**Table of densities of states near the Fermi level for crystals of space group P3m1**

Calculated with LDA in FLEUR MaX-R8.1, the densities of states near the Fermi level of 11 crystals of space group P3m1 are set out below. The structures used had previously been relaxed with rev-vdW-DF2. Unlike the other values, the mean atomic mass is fixed by the formula and was not calculated.

```json
[
  {"crystal": "SiC", "DOS within 0.2 eV of the Fermi level (states/eV per atom)": 0.18, "mean atomic mass (u)": 20.05},
  {"crystal": "ZrSi3Ge2C2", "DOS within 0.2 eV of the Fermi level (states/eV per atom)": 0.38, "mean atomic mass (u)": 43.10},
  {"crystal": "NbCrSe2S2", "DOS within 0.2 eV of the Fermi level (states/eV per atom)": 0.53, "mean atomic mass (u)": 61.16},
  {"crystal": "TiTeSe", "DOS within 0.2 eV of the Fermi level (states/eV per atom)": 0.45, "mean atomic mass (u)": 84.81},
  {"crystal": "GaInSbCl", "DOS within 0.2 eV of the Fermi level (states/eV per atom)": 0.28, "mean atomic mass (u)": 85.44},
  {"crystal": "ReSnSe2S2", "DOS within 0.2 eV of the Fermi level (states/eV per atom)": 0.52, "mean atomic mass (u)": 87.83},
  {"crystal": "RePbSe2S2", "DOS within 0.2 eV of the Fermi level (states/eV per atom)": 0.80, "mean atomic mass (u)": 102.58},
  {"crystal": "TiSnTe4", "DOS within 0.2 eV of the Fermi level (states/eV per atom)": 0.62, "mean atomic mass (u)": 112.83},
  {"crystal": "InGe2SbTe5", "DOS within 0.2 eV of the Fermi level (states/eV per atom)": 0.34, "mean atomic mass (u)": 113.32},
  {"crystal": "ZrSnTe4", "DOS within 0.2 eV of the Fermi level (states/eV per atom)": 0.44, "mean atomic mass (u)": 120.06},
  {"crystal": "HfSnTe4", "DOS within 0.2 eV of the Fermi level (states/eV per atom)": 0.40, "mean atomic mass (u)": 134.60}
]
```

- Within this set of crystals, the density of states near the Fermi level cannot be read off from the mean atomic mass.
- The values of density of states near the Fermi level span the interval between SiC, with 0.18 states/eV per atom, and RePbSe2S2, with 0.80 states/eV per atom.
- Replacing one element by the next in its group lowers the density of states near the Fermi level each time: TiSnTe4 0.62 states/eV per atom, ZrSnTe4 0.44 states/eV per atom, HfSnTe4 0.40 states/eV per atom.